Using SevenNet 0.13.0 with SevenNet-0, the substitution energy and distance to the site's neighbours were calculated for 7 titanium-doped crystals, and the table below presents them side by side.

| crystal | crystal structure | defect | substitution energy (eV) | mean distance to neighbours (Å) |
|---|---|---|---|---|
| Al2GaInN4 | P-42m | Ti-doped, cell of 32 atoms | -2.14 | 1.963 |
| WMo2 | CdI2 type | Ti-doped, cell of 27 atoms | -0.64 | 2.773 |
| NbCo2 | cubic Laves | Ti-doped, cell of 24 atoms | -0.49 | 2.817 |
| Nb3Sn | Pm-3n | Ti-doped, cell of 32 atoms | -0.28 | 3.094 |
| AlGa5As6 | P3m1 | Ti-doped, cell of 36 atoms | -0.18 | 2.458 |
| YInN2 | Imm2 | Ti-doped, cell of 32 atoms | 1.01 | 2.233 |
| LaAlO3 | R-3c | Ti-doped, cell of 40 atoms | 3.57 | 2.605 |

The substitution energy does not appear to follow the distance to the site's neighbours in any clear way for these crystals. Averaged over the 3 crystals that contain aluminium, the distance to the site's neighbours comes to 2.342 Å. The remaining crystals give a mean of 2.729 Å.

These are neutral defects, and their energies are stated for the exchange of atoms with the pure elements.